The minimum direct gap and density reported here for 15 crystals that contain arsenic are calculated values. They were obtained with VASP, using r2SCAN+D4.

| crystal | minimum direct gap (eV) | density (g/cm³) |
|---|---|---|
| AlAsO4 (I-4) | 5.3 | 2.91 |
| CaMg2As2 (P-3m1) | 2.4 | 3.43 |
| MgSiAs2 (Pna2_1) | 2.0 | 3.62 |
| Al4SbAs3 (Amm2) | 1.1 | 3.89 |
| Al5InAs5P (Cm) | 1.9 | 3.94 |
| GaAlAs2 (P3m1) | 1.3 | 4.53 |
| LiAsO3 (R-3) | 4.9 | 4.62 |
| AlInAs2 (P-4m2) | 1.3 | 4.80 |
| AlGa2As3 (P3m1) | 1.3 | 4.80 |
| In2AsP (P-4m2) | 0.6 | 5.20 |
| BAs (zinc blende) | 3.5 | 5.25 |
| GaAs (zinc blende) | 1.0 | 5.35 |
| GaBAs2 (P-4m2) | 0.9 | 5.38 |
| Ga2InAs3 (P6_3mc) | 0.3 | 5.44 |
| Ga2SbAs (P-4m2) | 0.3 | 5.48 |

The highest density in the table is found for Ga2SbAs, at 5.48 g/cm³, and the lowest for AlAsO4, at 2.91 g/cm³. In general, a larger minimum direct gap is accompanied by a lower density. One deviation from the trend is found when BAs is compared with Al4SbAs3: with a larger minimum direct gap (3.5 eV against 1.1 eV), BAs nevertheless has a density that is higher (5.25 g/cm³ against 3.89 g/cm³).